Take 8 crystals of three elements. Their formation energy, net spin moment per atom and band gap on the k-point mesh were worked out with PBE+U in VASP 6.6.1, and that is what the table shows. Zero stands for any gap under 0.1 eV. The mean atomic mass is just the formula worked out, not something the calculations produce.

| crystal | formation energy (eV/atom) | net moment per atom (μB) | mean atomic mass (u) | gap on the k-point mesh (eV) |
|---|---|---|---|---|
| Li3Mn6O13 (C2/m) | -1.81 | 0.864 | 25 | 0.0 |
| Mn2Se3O8 (C2/c) | -1.55 | 0.000 | 37 | 3.0 |
| Fe2Co3O5 (C2/m) | -1.28 | 1.700 | 37 | 1.2 |
| NiSeO3 (Pnma) | -1.27 | 0.000 | 37 | 3.5 |
| Cs4Fe2O5 (C2/c) | -1.66 | 0.000 | 66 | 2.7 |
| GdNi5Ge (P6_3/mmc) | -0.35 | 0.962 | 75 | 0.0 |
| GdTl2Pd9 (R-3m) | -0.30 | 0.584 | 127 | 0.0 |
| Gd2Ir3Pb5 (Cmc2_1) | -0.21 | 1.431 | 193 | 0.0 |

Of all the crystals here, the formation energy is highest for Gd2Ir3Pb5 (-0.21 eV/atom) and lowest for Li3Mn6O13 (-1.81 eV/atom). There is a tendency here: where the mean atomic mass is higher, the formation energy is usually higher too.

The tendency does not hold for every pair. Cs4Fe2O5 has the higher mean atomic mass (66 u against 37 u for Fe2Co3O5), yet its formation energy of -1.66 eV/atom is lower than that of Fe2Co3O5, at -1.28 eV/atom. If you split the table, the 5 crystals that contain oxygen come to a mean formation energy of -1.51 eV/atom, and the rest to -0.29 eV/atom.